We calculated the minimum direct gap, electron affinity and ionisation energy of 8 films that contain germanium using HISS as implemented in the unnamed code. The table below collects the values. The calculations started from structures that had already been relaxed with HSE06.

| crystal | crystal structure | film | minimum direct gap (eV) | electron affinity (eV) | ionisation energy (eV) |
|---|---|---|---|---|---|
| In2GeTe(110) | I-42d | 6.8 Å | 1.19 | 4.131 | 5.1 |
| Ga2GeTe(110) | I-42d | 16.8 Å | 1.50 | 3.814 | 5.1 |
| Ag2GeTeS2(010) | Imm2 | 5.9 Å | 1.61 | 4.230 | 5.8 |
| GeN2(001) | Pa-3 | 9.4 Å | 3.43 | 2.947 | 5.9 |
| K2Ge2Pb2O7(10-10) | P-3 | 10.0 Å | 4.10 | 1.863 | 5.9 |
| Ca2Ge3O8(110) | C2/m | 5.1 Å | 5.84 | 2.957 | 8.7 |
| GeO2(101) | P4_12_12 | 12.3 Å | 6.15 | 4.288 | 10.4 |
| SrGeF6(110) | Fm-3m | 5.9 Å | 8.65 | 2.416 | 11.1 |

For the 3 crystals that contain tellurium, the average ionisation energy was 5.3 eV. The remaining crystals averaged 8.4 eV. The ionisation energy and the minimum direct gap tended to go up together in this table.